## Table of crystals of space group Pmc2_1 that contain germanium: band gap, lattice parameter b and lattice parameter a

This table covers 6 crystals of space group Pmc2_1 that contain germanium. For each, the band gap, lattice parameter b and lattice parameter a were computed with rev-vdW-DF2. CP2K was used.

| crystal | band gap (eV) | b (Å) | a (Å) |
|---|---|---|---|
| GeSnSe2 | 0.64 | 4.5168 | 4.0812 |
| Pt2SiGe | 0.00 | 6.0946 | 3.7069 |
| Ge2TeSe | 0.50 | 4.5062 | 4.0969 |
| Ni2SiGe | 0.00 | 5.7219 | 3.4463 |
| GeSnTe2 | 0.23 | 4.7362 | 4.3780 |
| GeSnS2 | 1.02 | 4.3752 | 3.8920 |

The lattice parameter b ranges from 4.3752 Å for GeSnS2 to 6.0946 Å for Pt2SiGe. On the whole, the lattice parameter b is smaller in crystals whose band gap is larger. The trend is not without exceptions.

One exception is GeSnSe2 compared with Ge2TeSe: GeSnSe2 has the larger band gap of the two (0.64 eV against 0.50 eV), yet its lattice parameter b is larger (4.5168 Å against 4.5062 Å). A mean lattice parameter b of 4.5427 Å is obtained for the 3 crystals that contain tin. The remaining crystals give 5.4409 Å.